This table summarises the elastic constant C12, elastic constant C11, formation energy and mean nearest-neighbour distance of 16 crystals that contain phosphorus. The values are not measured but were calculated with SevenNet-0+D3(BJ) in SevenNet 0.13.0.

```json
[
  {"crystal": "Li6PIO5 (F-43m)", "C12 (GPa)": 41, "C11 (GPa)": 105.11, "formation energy (eV/atom)": -2.210, "mean nearest-neighbour distance (Å)": 1.88},
  {"crystal": "Al2GaIn4P7 (R3m)", "C12 (GPa)": 54, "C11 (GPa)": 110.43, "formation energy (eV/atom)": -0.295, "mean nearest-neighbour distance (Å)": 2.43},
  {"crystal": "Al3As2P (I-4m2)", "C12 (GPa)": 46, "C11 (GPa)": 131.87, "formation energy (eV/atom)": -0.483, "mean nearest-neighbour distance (Å)": 2.41},
  {"crystal": "BaMgAg2P2O8 (P-3m1)", "C12 (GPa)": 82, "C11 (GPa)": 163.05, "formation energy (eV/atom)": -2.202, "mean nearest-neighbour distance (Å)": 1.81},
  {"crystal": "GaIn4P5 (R3m)", "C12 (GPa)": 48, "C11 (GPa)": 101.05, "formation energy (eV/atom)": -0.195, "mean nearest-neighbour distance (Å)": 2.49},
  {"crystal": "In3As2P (I-4m2)", "C12 (GPa)": 37, "C11 (GPa)": 88.89, "formation energy (eV/atom)": -0.167, "mean nearest-neighbour distance (Å)": 2.60},
  {"crystal": "Li3PSe4 (I-42m)", "C12 (GPa)": 24, "C11 (GPa)": 36.47, "formation energy (eV/atom)": -0.764, "mean nearest-neighbour distance (Å)": 2.33},
  {"crystal": "Zn2PI (R3m)", "C12 (GPa)": 36, "C11 (GPa)": 63.69, "formation energy (eV/atom)": -0.365, "mean nearest-neighbour distance (Å)": 2.41},
  {"crystal": "Rb2BaMgP2O8 (P-3m1)", "C12 (GPa)": 73, "C11 (GPa)": 143.19, "formation energy (eV/atom)": -2.637, "mean nearest-neighbour distance (Å)": 1.86},
  {"crystal": "CdPO3 (R3)", "C12 (GPa)": 26, "C11 (GPa)": 32.15, "formation energy (eV/atom)": -1.491, "mean nearest-neighbour distance (Å)": 1.70},
  {"crystal": "Lu2AsPO8 (I-4m2)", "C12 (GPa)": 51, "C11 (GPa)": 268.16, "formation energy (eV/atom)": -2.829, "mean nearest-neighbour distance (Å)": 1.73},
  {"crystal": "Hg3PIO4 (P2_13)", "C12 (GPa)": 49, "C11 (GPa)": 41.54, "formation energy (eV/atom)": -1.157, "mean nearest-neighbour distance (Å)": 1.98},
  {"crystal": "Hg3PBrO4 (P2_13)", "C12 (GPa)": 34, "C11 (GPa)": 40.42, "formation energy (eV/atom)": -1.190, "mean nearest-neighbour distance (Å)": 1.95},
  {"crystal": "Y4P2O3 (P-6m2)", "C12 (GPa)": 80, "C11 (GPa)": 156.37, "formation energy (eV/atom)": -2.459, "mean nearest-neighbour distance (Å)": 2.43},
  {"crystal": "Mg2PBr (R3m)", "C12 (GPa)": 40, "C11 (GPa)": 58.40, "formation energy (eV/atom)": -0.841, "mean nearest-neighbour distance (Å)": 2.46},
  {"crystal": "AlGa3In2P6 (P3m1)", "C12 (GPa)": 58, "C11 (GPa)": 109.73, "formation energy (eV/atom)": -0.328, "mean nearest-neighbour distance (Å)": 2.39}
]
```

Within this set, the highest elastic constant C12 belongs to BaMgAg2P2O8 (82 GPa), while the lowest elastic constant C12 is found for Li3PSe4 (24 GPa). A higher elastic constant C12 is, for the most part, accompanied by a higher elastic constant C11. One departure concerns Rb2BaMgP2O8 and Lu2AsPO8. With an elastic constant C12 of 73 GPa, Rb2BaMgP2O8 exceeds Lu2AsPO8 (51 GPa), while its elastic constant C11, at 143.19 GPa, is lower than that of Lu2AsPO8, at 268.16 GPa. The 3 crystals that contain magnesium have a mean elastic constant C12 of 65 GPa, compared with 45 GPa for the remainder.